So far, 13 crystals of space group I-4m2 have been calculated with PBEsol in VASP, and their mean nearest-neighbour distance, elastic constant C13, Poisson's ratio and transverse speed of sound are listed in the table.

```
crystal     mean nearest-neighbour distance (Å)  C13 (GPa)  Poisson's ratio  transverse speed of sound (km/s)
Zn2HgTe2Se                                2.590       42.6             0.32                             1.767
Mg2Cd3TeS4                                2.515       48.4             0.36                             1.976
Be2Cd3Se4S                                2.421       54.4             0.34                             2.093
In2BSb2As                                 2.501       45.4             0.31                             2.099
Zn3Te2S                                   2.496       46.0             0.30                             2.212
AlIn4As5                                  2.587       45.8             0.29                             2.310
TaVO4                                     1.975      131.0             0.36                             2.782
Al5As4P                                   2.436       56.8             0.27                             3.433
YTaGe2O8                                  1.821      130.9             0.31                             3.646
ZrHfSiGeO8                                1.771      146.9             0.31                             3.955
Al2BAsP2                                  2.230       68.4             0.27                             4.142
Y2ScInN4                                  2.309      111.9             0.25                             4.180
AlB2SbP2                                  2.135       69.9             0.22                             4.427
```

In general, the mean nearest-neighbour distance is smaller where the elastic constant C13 is higher, with some exceptions. Against this trend, Mg2Cd3TeS4 has a higher elastic constant C13 than In2BSb2As (48.4 GPa and 45.4 GPa), but its mean nearest-neighbour distance of 2.515 Å is larger than the 2.501 Å of In2BSb2As. Ranked by mean nearest-neighbour distance, Zn2HgTe2Se stands at the top with 2.590 Å and ZrHfSiGeO8 at the bottom with 1.771 Å.